## Table of band gap, ionisation energy and mean nearest-neighbour distance for single layers

We consider 8 single layers. For each of them, band gap, ionisation energy and mean nearest-neighbour distance were calculated with PBE, using GPAW.

| crystal | band gap (eV) | ionisation energy (eV) | mean nearest-neighbour distance (Å) |
|---|---|---|---|
| Ga2In4Se3S3 | 1.51 | 6.05 | 2.520 |
| ZrTiSe2S2 | 0.00 | 5.60 | 2.521 |
| Ge6Sn2Se5S3 | 1.07 | 4.73 | 2.532 |
| MnCl2 | 1.80 | 6.31 | 2.554 |
| TiCdBr6 | 1.47 | 7.07 | 2.571 |
| GaAgBr4 | 1.41 | 6.17 | 2.614 |
| PbIF | 2.30 | 6.57 | 2.855 |
| Bi3SbTe2Se4 | 0.92 | 5.76 | 2.911 |

The highest ionisation energy in the table belongs to TiCdBr6, at 7.07 eV. The lowest belongs to Ge6Sn2Se5S3, at 4.73 eV. A tendency appears when we sort by the ionisation energy. As the ionisation energy becomes higher, the band gap mostly becomes larger. An exception to the trend: TiCdBr6 has a higher ionisation energy than MnCl2 (7.07 eV against 6.31 eV), but a smaller band gap (1.47 eV against 1.80 eV). The mean ionisation energy depends on the group. It is 5.54 eV for the 4 crystals that contain selenium. It is 6.53 eV for those that do not.